## Results for crystals that contain tantalum: densities of states near the Fermi level

The following table holds densities of states near the Fermi level of 10 crystals that contain tantalum, as computed with r2SCAN+rVV10 in VASP 6.6.1. We take structures that were relaxed beforehand with r2SCAN+D3(BJ), not with the method of these calculations. The column of mean atomic mass comes from the chemical formula alone.

```
crystal,mean atomic mass (u),DOS within 0.2 eV of the Fermi level (states/eV per atom)
TaPt2Se4S2 (P3m1),105.7,0.260
TaSnSe2S2 (Pm),87.0,0.383
TaSnS4 (P2/m),71.3,0.398
TaPt2Te6 (C2/m),148.5,0.450
TaPt2Se6 (C2/m),116.1,0.456
TaPt2S6 (C2/m),84.8,0.498
TaPtS4 (P2/m),84.0,0.529
TaMoTe2S2 (P3m1),99.4,0.535
TaS2 (P6_3/mmc),81.7,0.754
TaSe2 (P6_3/mmc),113.0,0.764
```

The mean atomic mass does not follow the density of states near the Fermi level in any clear way here. Down one group of the periodic table the density of states near the Fermi level decreases step by step: TaPt2S6 0.498 states/eV per atom, TaPt2Se6 0.456 states/eV per atom, TaPt2Te6 0.450 states/eV per atom. The density of states near the Fermi level hardly separates TaS2 (0.754 states/eV per atom) from TaSe2 (0.764 states/eV per atom). The mean atomic mass does, with 81.7 u against 113.0 u.